For 6 crystals that contain hafnium, we collect here the effective electron mass, effective hole mass and minimum direct gap as calculated with revPBE using GPAW. The crystal structures had been relaxed beforehand with PBE. Only the mean atomic mass is not computed here. It is fixed by the formula of each crystal.

```
crystal,mean atomic mass (u),electron mass (mₑ),hole mass (mₑ),minimum direct gap (eV)
MgHfO3 (C2/m),50.16,0.431,2.98,4.07
HfGeO4 (P2_1/c),52.52,0.411,1.91,2.45
HfSiC2 (P3m1),57.65,0.746,1.08,1.24
Zr3HfS8 (I-42m),59.05,0.279,0.48,1.11
Zr3HfS8 (P-4m2),59.05,0.197,0.40,0.84
HfTiS4 (P-4m2),59.10,0.153,0.30,0.40
```

Of all entries, MgHfO3 shows the largest effective hole mass, 2.98 mₑ, and HfTiS4 the smallest, 0.30 mₑ. The two orderings coincide completely: ranked by minimum direct gap or by effective hole mass, the crystals appear in the same sequence. Taken as a group, the 3 crystals that contain sulfur show a mean effective hole mass of 0.39 mₑ. For the remaining crystals the mean is 1.99 mₑ.